### Point defects in crystals that contain nitrogen: defect formation energy, maximum shift of a host atom and outward shift of the neighbours

Below are 12 point defects in crystals that contain nitrogen. For each one the defect formation energy, maximum shift of a host atom and outward shift of the neighbours were calculated with PET-OMAD-S, using UPET.

| crystal | crystal structure | defect | defect formation energy (eV) | max. shift of a host atom (Å) | mean outward shift of neighbours (Å) |
|---|---|---|---|---|---|
| HfTi4N4 | I4/m | Ti-on-Hf antisite, cell of 36 atoms | -0.19 | 0.05 | -0.05 |
| TaW2N3 | P-6m2 | N vacancy (next to 6 W), cell of 23 atoms | 0.63 | 0.04 | -0.04 |
| Zr3HfCN3 | Pmmm | Hf-on-Zr antisite (site 1 of 2), cell of 32 atoms | -0.06 | 0.03 | -0.02 |
| NbN | NiAs type | N vacancy, cell of 35 atoms | 2.37 | 0.02 | -0.02 |
| Hf2InN | P6_3/mmc | Hf-on-In antisite, cell of 32 atoms | 0.54 | 0.05 | 0.01 |
| HfTi3CN3 | P4/mmm | Hf-on-Ti antisite (next to 6 N), cell of 32 atoms | -0.10 | 0.03 | 0.03 |
| HfTiN2 | Pmmn | Hf vacancy, cell of 31 atoms | 3.04 | 0.10 | 0.04 |
| ZrN | I4/mmm | N vacancy, +3% biaxial strain in the (001) plane, cell of 31 atoms | -0.81 | 0.09 | 0.07 |
| Zr3CN | R3c | N vacancy, cell of 29 atoms | 4.15 | 0.09 | 0.08 |
| Ta5NbN6 | Cm | Ta vacancy (site 2 of 4), cell of 23 atoms | 4.18 | 0.14 | 0.11 |
| Ge3Sn3N8 | Imm2 | Ge vacancy (6-fold site), cell of 27 atoms | 5.69 | 0.86 | 0.48 |
| AlInSbN | R3m | In vacancy, cell of 27 atoms | 1.33 | 0.51 | 0.50 |

The outward shift of the neighbours and the maximum shift of a host atom mostly rise together. A crystal with a larger outward shift of the neighbours usually has a larger maximum shift of a host atom. Compare the Hf-on-Ti antisite in HfTi3CN3 and the Ti-on-Hf antisite in HfTi4N4. The outward shift of the neighbours is larger for the Hf-on-Ti antisite in HfTi3CN3, 0.03 Å against -0.05 Å. Still, the maximum shift of a host atom of the Hf-on-Ti antisite in HfTi3CN3 is smaller, 0.03 Å against 0.05 Å. 5 crystals in the table contain hafnium. Their mean outward shift of the neighbours is 0.00 Å. The other crystals have a mean outward shift of the neighbours of 0.17 Å.

Each defect is neutral. Its energy assumes that atoms are exchanged with the pure elements.